We take 14 crystals that contain platinum and compare their degree of spin polarisation near the Fermi level, Fermi velocity and maximum atomic spin moment, calculated with PBEsol using Quantum ESPRESSO 7.5. The crystal structures were relaxed beforehand with PBE, a different method from the one used here.

| crystal | structure | degree of spin polarisation (%) | mean Fermi velocity (×10⁵ m/s) | max. spin moment of an atom (μB) |
|---|---|---|---|---|
| FePt | P4/mmm | 42.70 | 5.008 | 3.0 |
| Fe2NiPt | Cmmm | 47.99 | 4.228 | 2.8 |
| FePt3 | Cu3Au type | 35.46 | 3.188 | 3.3 |
| Fe3Pt | Cu3Au type | 63.61 | 3.157 | 2.8 |
| FeNiPdPt | Pmmm | 54.73 | 3.129 | 3.2 |
| VPtSi | half-Heusler | 99.00 | 1.622 | 1.0 |
| Co2NiPt | P4/mmm | 68.44 | 3.144 | 1.9 |
| Co2PtRh | Cmmm | 48.80 | 3.117 | 2.0 |
| NiPt | P4/mmm | 59.15 | 3.192 | 0.8 |
| CoNi2Pt | R3m | 72.67 | 2.876 | 1.9 |
| Ni2PdPt | P4/mmm | 68.49 | 2.632 | 0.8 |
| MnPt3 | Cu3Au type | 23.87 | 3.917 | 3.8 |
| CoPdPt | I4mm | 63.07 | 3.868 | 2.1 |
| FeCoPt2 | Cmmm | 59.10 | 3.302 | 3.1 |

FePt has the highest Fermi velocity in the table, 5.008 ×10⁵ m/s, while VPtSi has the lowest, 1.622 ×10⁵ m/s. A higher degree of spin polarisation near the Fermi level usually comes with a lower Fermi velocity here, with some exceptions. The trend fails for CoPdPt and Co2PtRh. CoPdPt leads in degree of spin polarisation near the Fermi level, 63.07 % to 48.80 %, and yet its Fermi velocity of 3.868 ×10⁵ m/s is higher than the 3.117 ×10⁵ m/s of Co2PtRh. A further case that does not fit is FePt against MnPt3. Here FePt has the higher degree of spin polarisation near the Fermi level, 42.70 % to 23.87 %, but its Fermi velocity is higher, 5.008 ×10⁵ m/s to 3.917 ×10⁵ m/s.